The following values of Debye temperature and elastic constant C33 were obtained from PET-OMat-S calculations in UPET 0.3.1 for 13 crystals that contain platinum. The mean atomic mass is given by the formula of each crystal and does not come from the calculations.

| crystal | structure | elastic Debye temperature (K) | mean atomic mass (u) | C33 (GPa) |
|---|---|---|---|---|
| Al3Ni3CuPt | P4mm | 377 | 64 | 187.2 |
| Al2CuPt | P4mm | 250 | 78 | 165.7 |
| Co3Ni3Pt | R3m | 431 | 78 | 366.7 |
| Ni3Pt2Si3Ge2 | P3m1 | 168 | 80 | 164.3 |
| Al4CoPt3 | R3 | 359 | 94 | 268.3 |
| Ti3Pt3Si2Ge | P-62m | 333 | 95 | 215.7 |
| Co3Cu2Pt2 | I4/mmm | 357 | 99 | 224.0 |
| NiPtGe | P3m1 | 234 | 109 | 136.4 |
| CuAgPt | P3m1 | 270 | 122 | 234.1 |
| ScIn3Pt2 | R3m | 186 | 130 | 116.8 |
| PtIrGe | half-Heusler | 278 | 153 | 355.8 |
| AlPt4 | I4/m | 208 | 161 | 248.3 |
| PtRhPb4 | I422 | 138 | 188 | 110.1 |

The table shows a tendency for the elastic constant C33 to be higher in crystals whose Debye temperature is higher. One exception concerns Al3Ni3CuPt and PtIrGe. The Debye temperature is higher for Al3Ni3CuPt (377 K) than for PtIrGe (278 K), while the elastic constant C33 of Al3Ni3CuPt, at 187.2 GPa, is lower than that of PtIrGe, at 355.8 GPa. Among these crystals, the Debye temperature of Co3Ni3Pt is the highest, at 431 K. That of PtRhPb4 is the lowest, at 138 K.